## Change in volume per atom and distance to the site's neighbours across indium-doped crystals

Here we turn to 8 indium-doped crystals. Their change in volume per atom and distance to the site's neighbours, as calculated with PET-OMat-S+D3(BJ) in UPET, are listed in the table that follows.

```
crystal     crystal structure                                                              defect  change in volume (%)  mean distance to neighbours (Å)
Al2Ga2GeO8               C2/m                                          In-doped, cell of 26 atoms                 3.483                           2.1465
ZrHf2Se6                P-3m1                                          In-doped, cell of 36 atoms                 0.429                           2.7522
SnSe2                  P6_3mc  In-doped, −3% biaxial strain in the (0001) plane, cell of 24 atoms                -0.655                           2.7235
SrSnO3                    R-3                                          In-doped, cell of 30 atoms                 0.860                           2.1967
WMoTeS3                  P3m1                                          In-doped, cell of 24 atoms                 2.530                           2.5593
SiS2                     Ibam                                          In-doped, cell of 48 atoms                 0.962                           2.4511
MgZnO2                   Pmma                                          In-doped, cell of 32 atoms                 3.321                           2.1613
HfTiO4                  I-4m2                                          In-doped, cell of 30 atoms                 1.091                           2.1538
```

We can see a general tendency here: where the change in volume per atom is larger, the distance to the site's neighbours is mostly smaller. The tendency does not hold for In-doped WMoTeS3 and In-doped SrSnO3. With a larger change in volume per atom (2.530 % against 0.860 %), In-doped WMoTeS3 still has a larger distance to the site's neighbours (2.5593 Å against 2.1967 Å). The distance to the site's neighbours is largest for In-doped ZrHf2Se6, where it reaches 2.7522 Å, and smallest for In-doped Al2Ga2GeO8, where it comes to 2.1465 Å.